This table collects 13 crystals of two elements. Their Fermi velocity and density of states near the Fermi level were calculated with GPAW at the r2SCAN level. Unlike the other columns, the mean atomic mass is worked out from the formula alone.

```
crystal     structure  mean Fermi velocity (×10⁵ m/s)  DOS within 0.2 eV of the Fermi level (states/eV per atom)  mean atomic mass (u)
AuO2         fluorite                            3.39                                                       0.79                    76
NiRu             R-3m                            3.99                                                       1.21                    80
LuI2         fluorite                            4.18                                                       0.79                   143
NbNi3          I4/mmm                            4.21                                                       0.40                    67
NbC         NiAs type                            4.49                                                       0.41                    52
HfPt2          I4/mmm                            4.53                                                       0.50                   190
LaB2           I4/mmm                            5.62                                                       0.51                    54
HfB         rock salt                            7.22                                                       0.53                    95
InNi        CsCl type                            7.83                                                       0.44                    87
CaIn        CsCl type                            9.63                                                       0.44                    77
GeSn             Fmmm                            9.64                                                       0.34                    96
Ir2P     antifluorite                           11.02                                                       0.27                   138
GeAs        rock salt                           15.66                                                       0.30                    74
```

If you sort by Fermi velocity, GeAs comes out on top with 15.66 ×10⁵ m/s, while AuO2 sits at the bottom with 3.39 ×10⁵ m/s. On the whole, Fermi velocity and density of states near the Fermi level move in opposite directions here: a higher Fermi velocity usually comes with a lower density of states near the Fermi level.

The trend does not hold for HfB and NbNi3. HfB has a higher Fermi velocity than NbNi3 (7.22 ×10⁵ m/s and 4.21 ×10⁵ m/s). Its density of states near the Fermi level of 0.53 states/eV per atom is still higher than the 0.40 states/eV per atom of NbNi3. LuI2 and NbNi3 have nearly the same Fermi velocity (4.18 ×10⁵ m/s and 4.21 ×10⁵ m/s), but their densities of states near the Fermi level clearly differ: 0.79 states/eV per atom against 0.40 states/eV per atom.